**Lattice parameter c and mean nearest-neighbour distance of crystals of space group P4/nmm**

The table lists the lattice parameter c and mean nearest-neighbour distance of 6 crystals of space group P4/nmm, calculated with rSCAN in GPAW 26.7.0.

```
crystal   c (Å)  mean nearest-neighbour distance (Å)
CsLiSe   7.9710                               2.9962
RbLiSe   7.5070                               2.9304
KLiSe    7.2232                               2.8726
LiBeSb   6.6187                               2.6477
LiBeAs   6.2066                               2.4361
LiBeP    6.0111                               2.3445
```

Ranking the entries by lattice parameter c and by mean nearest-neighbour distance gave the same sequence in every position.